For 6 crystals that contain thallium, the band gap and density were computed with PBEsol+D3(BJ) in SIESTA 5.4.2. The table shows them. The mean atomic mass in the table is not a calculated result. It follows from the formula.

| crystal | structure | band gap (eV) | density (g/cm³) | mean atomic mass (u) |
|---|---|---|---|---|
| Cs2Tl2BrCl5 | I4mm | 0.332 | 4.6 | 93.17 |
| CsRbTl2BrCl5 | Imm2 | 0.345 | 4.4 | 88.43 |
| Rb2Tl2BrCl5 | I4mm | 0.430 | 4.2 | 83.69 |
| CsTlF3 | Fm-3m | 1.586 | 6.2 | 78.86 |
| Cs2InTlF6 | Fm-3m | 3.591 | 5.7 | 69.90 |
| NaTlO2 | R-3m | 0.682 | 8.1 | 64.84 |

In most cases, the crystal with the higher mean atomic mass has the smaller band gap. Compare CsTlF3 with NaTlO2: mean atomic mass 78.86 u against 64.84 u, band gap 1.586 eV against 0.682 eV. The mean atomic mass of CsTlF3 is higher, and still its band gap is larger. The mean band gap is 0.369 eV for the 3 crystals that contain chlorine and 1.953 eV for the remainder.

Band gaps calculated with PBEsol+D3(BJ) are usually smaller than measured ones.